For 6 films that contain arsenic, we calculated the band gap and ionisation energy with WC, running PySCF 2.15.1. Here is what came out. All geometries come from an earlier relaxation with r2SCAN.

```
crystal          crystal structure    film  band gap (eV)  ionisation energy (eV)
CdSnAs2(110)                 I-42d   8.7 Å           0.68                     4.8
InAs(110)              zinc blende  10.8 Å           0.60                     4.7
Al2InAs3(11-20)               P3m1   4.1 Å           1.85                     5.4
In3Sb2As(100)                I-4m2   6.8 Å           0.16                     4.5
Al2SbAs(11-20)                 R3m   4.2 Å           1.72                     5.4
AlTlAsP(11-20)                P3m1   8.2 Å           1.00                     5.1
```

As a rough rule here, the larger the band gap, the higher the ionisation energy.